The table below gathers 8 crystals that contain phosphorus and gives their density and band gap, all calculated with PBE in SIESTA.

```
crystal    structure  density (g/cm³)  band gap (eV)
LiMnPO4         Pnma             3.37            2.3
LiMnPO4          R-3             3.05            1.9
Na4P3Br3        Imm2             1.87            1.5
NaSnP         P6_3mc             3.62            0.5
In3Bi2P         P3m1             6.14            0.0
Al2SbAs2P       Imm2             3.75            0.0
ZnPbAsP          R3m             5.85            0.0
VCo2MoP4       P-6m2             6.17            0.0
```

As a rule, crystals with a higher density here have a smaller band gap, though the pattern is not without exceptions. The trend does not always hold. LiMnPO4 (Pnma) has a higher density than Na4P3Br3 (3.37 g/cm³ against 1.87 g/cm³), yet its band gap is larger: 2.3 eV compared with 1.5 eV.

It is common for PBE to give band gaps that are smaller than measured values.